## Substitution energy and density of states near the Fermi level across point defects in crystals that contain arsenic

PBEsol calculations in the unnamed code gave the substitution energy and density of states near the Fermi level listed here for 10 point defects in crystals that contain arsenic.

```
crystal,crystal structure,defect,substitution energy (eV),DOS within 0.4 eV of the Fermi level (states/eV per atom)
Ga4SbAs2N,Pmm2,"Cd-doped, cell of 32 atoms",-0.1,0.07
GaIn2AsN2,Imm2,"O-doped, cell of 30 atoms",-2.4,0.12
Ga2AsN,R3m,"Sn-doped, cell of 28 atoms",0.3,0.15
AlAs,NiAs type,"Si-doped, cell of 72 atoms",1.3,0.26
Cu3AsS4,Pmn2_1,"Te-doped, cell of 32 atoms",1.0,0.28
ZrHfSbAs,P6_3mc,"Ti-doped, cell of 32 atoms",0.6,0.31
Sc3B5As8,Pm,"C-doped, cell of 32 atoms",2.0,0.32
HfTiGa2As2,C2,"Zr-doped, cell of 36 atoms",-0.5,0.33
SrNiCuAs2,I-4m2,"Ge-doped, cell of 25 atoms",0.2,0.40
BaCu2As2,I4/mmm,"Pd-doped, cell of 25 atoms",-0.6,0.44
```

C-doped Sc3B5As8 has the highest substitution energy in the table, 2.0 eV, and O-doped GaIn2AsN2 the lowest substitution energy, -2.4 eV. There is no clear link between substitution energy and density of states near the Fermi level here. The 4 crystals that contain gallium have a mean substitution energy of -0.7 eV, the others one of 0.8 eV.